# Computed volume per atom, formation energy and minimum direct gap across crystals that contain aluminium

Calculated with WC in SIESTA, the volume per atom, formation energy and minimum direct gap of 9 crystals that contain aluminium are collected in the table below. The mean atomic mass is not a calculated result. It follows directly from the formula.

```json
[
  {"crystal": "AlSb", "structure": "wurtzite", "volume per atom (Å³)": 29.64, "formation energy (eV/atom)": -0.138, "mean atomic mass (u)": 74, "minimum direct gap (eV)": 1.0},
  {"crystal": "Al5As3P2", "structure": "Imm2", "volume per atom (Å³)": 22.23, "formation energy (eV/atom)": -0.522, "mean atomic mass (u)": 42, "minimum direct gap (eV)": 1.4},
  {"crystal": "AlGaCu2S4", "structure": "I-4", "volume per atom (Å³)": 18.53, "formation energy (eV/atom)": -0.736, "mean atomic mass (u)": 44, "minimum direct gap (eV)": 1.4},
  {"crystal": "ScAlIn2O6", "structure": "C2/m", "volume per atom (Å³)": 11.10, "formation energy (eV/atom)": -2.462, "mean atomic mass (u)": 40, "minimum direct gap (eV)": 1.5},
  {"crystal": "Al3GaS6", "structure": "R3", "volume per atom (Å³)": 17.66, "formation energy (eV/atom)": -1.125, "mean atomic mass (u)": 34, "minimum direct gap (eV)": 2.1},
  {"crystal": "AlGa5N6", "structure": "P3m1", "volume per atom (Å³)": 11.38, "formation energy (eV/atom)": -0.917, "mean atomic mass (u)": 38, "minimum direct gap (eV)": 2.1},
  {"crystal": "NbAlO4", "structure": "P2/c", "volume per atom (Å³)": 10.08, "formation energy (eV/atom)": -2.919, "mean atomic mass (u)": 31, "minimum direct gap (eV)": 3.3},
  {"crystal": "LaYAl2O6", "structure": "Imm2", "volume per atom (Å³)": 10.56, "formation energy (eV/atom)": -3.491, "mean atomic mass (u)": 38, "minimum direct gap (eV)": 4.1},
  {"crystal": "Al2O3", "structure": "C2/m", "volume per atom (Å³)": 9.46, "formation energy (eV/atom)": -3.167, "mean atomic mass (u)": 20, "minimum direct gap (eV)": 4.8}
]
```

The largest minimum direct gap in the table belongs to Al2O3 (4.8 eV), the smallest to AlSb (1.0 eV). By and large, minimum direct gap decreases as formation energy increases across these crystals. One exception: AlGa5N6 has the higher formation energy (-0.917 eV/atom against -2.462 eV/atom for ScAlIn2O6), yet its minimum direct gap (2.1 eV) is larger than that of ScAlIn2O6 (1.5 eV). For the 4 entries that contain oxygen, the mean minimum direct gap comes to 3.4 eV. For the rest it is 1.6 eV.